Calculations with PBEsol in VASP were made for 12 crystals that contain arsenic, and the formation energy, mean nearest-neighbour distance and density obtained from them are listed below.

| crystal | structure | formation energy (eV/atom) | mean nearest-neighbour distance (Å) | density (g/cm³) |
|---|---|---|---|---|
| Li4Mn4As3P | P4mm | −0.5098 | 2.477 | 4.629 |
| K4CdAsP | R3m | −0.3607 | 2.928 | 2.448 |
| AlAsS4 | I-4 | −0.4092 | 2.204 | 2.734 |
| Sr3CaAs2H2 | Fmmm | −0.8686 | 2.629 | 3.848 |
| MnAs4 | P-1 | −0.1172 | 2.346 | 6.633 |
| BaCdAsF | P4/nmm | −1.8891 | 2.698 | 6.325 |
| Al5GaAs2N4 | P31m | −0.7153 | 1.989 | 4.057 |
| TaNbSbAs | Cm | −0.3820 | 2.640 | 10.357 |
| In8As7P | I-42m | −0.1951 | 2.612 | 5.486 |
| In2CdSnAs3P | P1 | −0.1290 | 2.577 | 5.425 |
| GaIn5As6 | Cm | −0.2030 | 2.575 | 5.545 |
| MnCoAs | Pmm2 | −0.1857 | 2.335 | 8.453 |

The mean nearest-neighbour distance ranged from 1.989 Å for Al5GaAs2N4 to 2.928 Å for K4CdAsP. Between the formation energy and the mean nearest-neighbour distance, no clear relation could be made out for these crystals.